# Results for crystals with the Heusler structure: bulk modulus and volume per atom

For 6 crystals with the Heusler structure we calculated bulk modulus and volume per atom with WC, using SIESTA, and collected the results in the table.

| crystal | bulk modulus (GPa) | volume per atom (Å³) |
|---|---|---|
| HfZnCu2 | 153.0 | 13.966 |
| Cs2BrCl | 21.0 | 35.551 |
| LiPdSn2 | 79.2 | 19.006 |
| ZrZnCu2 | 152.2 | 14.205 |
| Cs2IBr | 15.0 | 41.733 |
| NaHg2Bi | 45.8 | 24.535 |

The largest volume per atom in the table belongs to Cs2IBr, at 41.733 Å³. At the other end is HfZnCu2, with 13.966 Å³. Here the volume per atom and the bulk modulus put the crystals in exactly opposite orders.